The following 8 crystals that contain nitrogen were calculated with PBEsol. The program was VASP 6.6.1. The table shows their mean nearest-neighbour distance and density. The column for mean atomic mass is taken from the formula alone, not from the calculations.

| crystal | mean nearest-neighbour distance (Å) | density (g/cm³) | mean atomic mass (u) |
|---|---|---|---|
| Li14P2N6O3 (P-3) | 1.85 | 2.204 | 11.65 |
| Al5InP3N3 (Cm) | 2.08 | 3.428 | 32.06 |
| NbCrN2 (P-6m2) | 2.09 | 7.679 | 43.23 |
| HfTiWN3 (Imm2) | 2.13 | 12.223 | 75.37 |
| Nb4CN3 (Fmm2) | 2.21 | 8.201 | 53.21 |
| Nb6C5N (P-31m) | 2.21 | 8.036 | 52.62 |
| Zr5TiN6 (C2/m) | 2.22 | 7.108 | 49.00 |
| Zr4Sn2CN (P-3m1) | 2.47 | 7.568 | 78.54 |

A trend is visible. Crystals with a larger mean nearest-neighbour distance mostly show a higher mean atomic mass. Compare Zr5TiN6 and HfTiWN3. The mean nearest-neighbour distance of Zr5TiN6 is larger, at 2.22 Å against 2.13 Å. Yet its mean atomic mass is lower: 49.00 u against 75.37 u. Of all entries, Zr4Sn2CN has the largest mean nearest-neighbour distance (2.47 Å). At the other end stands Li14P2N6O3, with 1.85 Å.